### Worked example: ionisation energy and minimum direct gap of films that contain nitrogen

For this exercise we take 10 films that contain nitrogen and tabulate their ionisation energy and minimum direct gap. Every value was calculated with HSE06@PBE, using GPAW 26.7.0. All geometries were taken from earlier relaxations with PBE.

| crystal | crystal structure | film | ionisation energy (eV) | minimum direct gap (eV) |
|---|---|---|---|---|
| Li4IN(11-20) | R-3m | 7.7 Å | 4.715 | 2.7 |
| ZnSiN2(010) | Pna2_1 | 9.5 Å | 7.100 | 4.0 |
| GaAl3N4(11-20) | P3m1 | 6.3 Å | 6.717 | 3.7 |
| AlIn2N3(100) | – | 10 Å, In at the surface | 5.996 | 1.8 |
| NaNO2(010) | Imm2 | 13.7 Å | 7.545 | 3.9 |
| AlN(10-10) | wurtzite | 10.8 Å | 6.549 | 3.9 |
| BaSiN2(001) | Cmce | 7.7 Å | 3.801 | 2.8 |
| GeSnN2(010) | Ima2 | 11.7 Å | 4.797 | 1.7 |
| GaAlN2(11-20) | R3m | 9.5 Å | 6.561 | 3.3 |
| AlGa2N3(010) | Imm2 | 9.5 Å | 6.753 | 3.3 |

The minimum direct gap and the ionisation energy broadly rise together: the crystals with a larger minimum direct gap are, for the most part, those with a higher ionisation energy. This does not hold for every pair. Although the minimum direct gap of AlN(10-10) (3.9 eV) is larger than that of AlGa2N3(010) (3.3 eV), the ionisation energy of AlN(10-10) is lower: 6.549 eV against 6.753 eV. The highest ionisation energy in the table belongs to NaNO2(010), at 7.545 eV, and the lowest to BaSiN2(001), at 3.801 eV.